## Crystals of space group R-3m: mean nearest-neighbour distance and density

For this report I calculated the mean nearest-neighbour distance and density of 16 crystals of space group R-3m, using SevenNet-l3i5+D3(BJ) in SevenNet, and the results are gathered in the table below.

| crystal | mean nearest-neighbour distance (Å) | density (g/cm³) |
|---|---|---|
| ScAuO2 | 2.08 | 8.2 |
| MnBi2Te4 | 2.96 | 7.8 |
| SrCd3O4 | 2.40 | 7.2 |
| Bi2TeS2 | 2.85 | 7.2 |
| ScInN2 | 2.28 | 6.5 |
| Sb2Te2Se | 2.98 | 6.5 |
| InCuO2 | 1.93 | 6.3 |
| Ta2Mo2O11 | 1.83 | 5.1 |
| YAgF4 | 2.29 | 5.0 |
| Rb2Sn2O3 | 2.36 | 4.7 |
| RbScO2 | 2.33 | 4.6 |
| CuScO2 | 1.90 | 4.6 |
| SrCa3O4 | 2.43 | 3.9 |
| Nb2Mo2O11 | 1.83 | 3.8 |
| V2Mo2O11 | 1.79 | 3.6 |
| K2BrCl | 3.18 | 2.4 |

Looking at the density, the two ends of the range are ScAuO2 at 8.2 g/cm³ and K2BrCl at 2.4 g/cm³. In this table there is no clear relationship between the density and the mean nearest-neighbour distance.